**Table of Fermi velocity and net spin moment per atom for crystals of three elements**

We calculated the Fermi velocity and net spin moment per atom of 13 crystals of three elements. The method was PBE, and the program was FLEUR. The structures used here come from an earlier relaxation with PBEsol. Note one point about the mean atomic mass. It is taken from the formula, not calculated.

```
crystal,mean Fermi velocity (×10⁵ m/s),net moment per atom (μB),mean atomic mass (u)
Fe2PdPt (I4/mmm),4.54,1.63,103.3
CrMoC2 (R-3m),3.77,0.40,43.0
CoNiRu2 (P2/m),3.65,0.36,79.9
MnFeTe2 (P-3m1),3.36,1.20,91.5
FePd2Pt (F-43m),3.04,0.99,115.9
MnRu2Si (Heusler),2.98,0.75,71.3
NbCoSb (half-Heusler),2.56,0.55,91.2
Ni2PdPt (I-4m2),2.56,0.53,104.7
KTiSe2 (R3m),2.00,0.23,61.2
TbZn2In (Heusler),1.05,1.44,101.1
KVSe2 (R3m),0.94,0.50,62.0
LiVSe2 (R-3m),0.88,0.50,54.0
RbNdTe2 (R-3m),0.85,0.75,121.2
```

The table shows a trend. When the mean atomic mass is higher, the net spin moment per atom is mostly larger too. Among the departures from this tendency is RbNdTe2. Its mean atomic mass of 121.2 u exceeds the 101.1 u of TbZn2In, whereas its net spin moment per atom (0.75 μB) is smaller than the 1.44 μB found for TbZn2In. Compare Ni2PdPt with MnFeTe2 as well. Their mean atomic masses are 104.7 u and 91.5 u, so the mean atomic mass of Ni2PdPt is higher. Their net spin moments per atom are 0.53 μB and 1.20 μB. The net spin moment per atom of Ni2PdPt is thus smaller, which again goes against the trend. Fe2PdPt has the largest net spin moment per atom in the table, 1.63 μB. KTiSe2 has the smallest, 0.23 μB.